**Crystals of four elements compared by volume per atom, density of states near the Fermi level and density**

We calculated the volume per atom, density of states near the Fermi level and density of 10 crystals of four elements with PBE in the unnamed code, and the results are listed below.

```
crystal	structure	volume per atom (Å³)	DOS within 0.2 eV of the Fermi level (states/eV per atom)	density (g/cm³)
HfNbSiO6	Imm2	9.931	0.156	7.35
HfNbGeO6	Imm2	10.521	0.101	7.72
Ta2WCN2	Amm2	10.820	0.054	14.98
TiTaNb2C3	R3m	12.300	0.519	8.69
ZrNbPb2O6	P4/mmm	14.169	0.363	8.14
TiWSi2Ge2	Amm2	14.820	0.393	8.09
TiTaPd2Si4	Pm	15.344	0.349	7.49
ZrTiMo2Si4	Pmm2	15.775	0.648	5.83
YCdPt2P	P4/nmm	19.783	0.476	10.45
LaMnBiAs	I4/mmm	24.667	1.115	8.04
```

The density of states near the Fermi level does not follow the density in any obvious way across this set of crystals. With density values of 8.09 g/cm³ and 8.04 g/cm³, TiWSi2Ge2 and LaMnBiAs are hard to tell apart, but their density of states near the Fermi level of 0.393 states/eV per atom and 1.115 states/eV per atom sets them clearly apart. On average, the density is 7.19 g/cm³ for the 4 crystals that contain silicon and 9.67 g/cm³ for the rest. Volumes calculated with PBE tend to be slightly larger than measured ones, which makes the densities slightly too low.